Point defects in crystals that contain sulfur compared by distance to the site's neighbours, density of states near the Fermi level and change in volume per atom

Using VASP and the r2SCAN method, we computed the distance to the site's neighbours, density of states near the Fermi level and change in volume per atom for 8 point defects in crystals that contain sulfur, and the table gathers them in one place.

| crystal | crystal structure | defect | mean distance to neighbours (Å) | DOS within 0.4 eV of the Fermi level (states/eV per atom) | change in volume (%) |
|---|---|---|---|---|---|
| Co3Pb2S2 | R-3m | 12.5% Al | 2.71 | 0.450 | −1.911 |
| NiSbS | P2_13 | Ge-doped, cell of 24 atoms | 2.45 | 0.451 | −1.802 |
| Ni3S4 | Fd-3m | 8.33% Fe | 2.10 | 0.543 | −0.581 |
| Cd4Se3S | Pm-3m | 6.25% In | 2.78 | 0.059 | 0.288 |
| Ti3NiS6 | R-3 | 8.33% Pt | 2.44 | 0.490 | 0.627 |
| YS | rock salt | 12.5% Se | 2.91 | 0.415 | 2.019 |
| CuS2 | Pa-3 | 12.5% Se | 2.17 | 0.509 | 2.498 |
| Co9S8 | Fm-3m | Cu-doped, cell of 34 atoms | 2.43 | 0.505 | 2.691 |

On the whole, the distance to the site's neighbours and the density of states near the Fermi level move in opposite directions: where the distance to the site's neighbours is larger, the density of states near the Fermi level is usually lower. One exception is YS with 12.5% Se. Its distance to the site's neighbours of 2.91 Å is larger than the 2.78 Å of Cd4Se3S with 6.25% In, but its density of states near the Fermi level, at 0.415 states/eV per atom, is higher than that of Cd4Se3S with 6.25% In, at 0.059 states/eV per atom.